# Crystals that contain fluorine and their density and volume per atom

Below are 10 crystals that contain fluorine with their density and volume per atom. The values come from calculations with r2SCAN, run in VASP 6.6.1.

| crystal | density (g/cm³) | volume per atom (Å³) |
|---|---|---|
| PbF2 (fluorite) | 7.85 | 17.28 |
| LaOF (P4/nmm) | 6.00 | 16.05 |
| KAgF2 (R-3m) | 4.64 | 16.54 |
| NiNF3 (cubic perovskite) | 4.12 | 10.45 |
| TiMnF3 (cubic perovskite) | 3.71 | 14.31 |
| KBrF3 (R3m) | 3.21 | 18.22 |
| KLiF2 (R-3m) | 2.74 | 12.73 |
| NaF (P6_3/mmc) | 2.40 | 14.51 |
| SiH8N2F6 (Fm-3m) | 2.22 | 7.83 |
| K3OF (Pm-3m) | 1.96 | 25.86 |

The density and the volume per atom show no clear relation in this table. The density follows from two numbers: mean atomic mass and volume per atom. Take their ratio. With u and Å³, multiply by 1.6605 for g/cm³. The mean volume per atom is 18.34 Å³ for the crystals that contain potassium. There are 4 of them. The mean for all other crystals is 13.41 Å³. The largest value of the volume per atom is 25.86 Å³, for K3OF. The smallest is 7.83 Å³, for SiH8N2F6.